## Point defects in crystals that contain bismuth: gap between filled and empty levels and defect formation energy

The table below lists the gap between filled and empty levels and defect formation energy of 14 point defects in crystals that contain bismuth, all calculated with PBE in Quantum ESPRESSO.

| crystal | crystal structure | defect | gap between filled and empty levels (eV) | defect formation energy (eV) |
|---|---|---|---|---|
| Sc2FeBiO6 | R3 | Fe vacancy, cell of 39 atoms | 0.000 | 4.220 |
| TlBiS2 | R-3m | Bi-on-Tl antisite, +1.5% biaxial strain in the (0001) plane, cell of 28 atoms | 0.000 | 1.066 |
| ScFe2BiO6 | R3 | Bi vacancy, cell of 39 atoms | 0.000 | 2.697 |
| AlInBiSb | R3m | Al-on-Sb antisite, cell of 28 atoms | 0.000 | 1.806 |
| Li2NbBiO6 | R3 | Bi interstitial, cell of 41 atoms | 0.146 | -2.751 |
| Bi2Sb2Te3Se3 | – | Te vacancy (next to 3 Bi), sheet, cell of 19 atoms | 0.162 | 1.084 |
| Bi2Sb2Te3S3 | – | Te vacancy (site 1 of 3), sheet, cell of 19 atoms | 0.315 | 1.419 |
| BiSbTe2Se | – | Te vacancy (next to 3 Sb), sheet, cell of 34 atoms | 0.430 | 1.437 |
| BiSbTe3 | – | Sb-on-Bi antisite, sheet, cell of 20 atoms | 0.722 | 0.282 |
| Rb2Mg2BiSb | P4mm | Sb-on-Bi antisite, cell of 24 atoms | 0.744 | -0.332 |
| Bi3SbTe6 | – | Sb-on-Bi antisite (site 2 of 3), sheet, cell of 20 atoms | 0.784 | 0.280 |
| TlBiF4 | P2_1 | F vacancy (site 2 of 4), cell of 23 atoms | 0.874 | 4.436 |
| LuBi2ClO4 | P4/mmm | Bi-on-Lu antisite, cell of 32 atoms | 1.318 | 6.677 |
| BiSbO4 | C2/c | Sb-on-Bi antisite, cell of 36 atoms | 2.291 | 0.017 |

No clear trend links the gap between filled and empty levels to the defect formation energy in this set of results.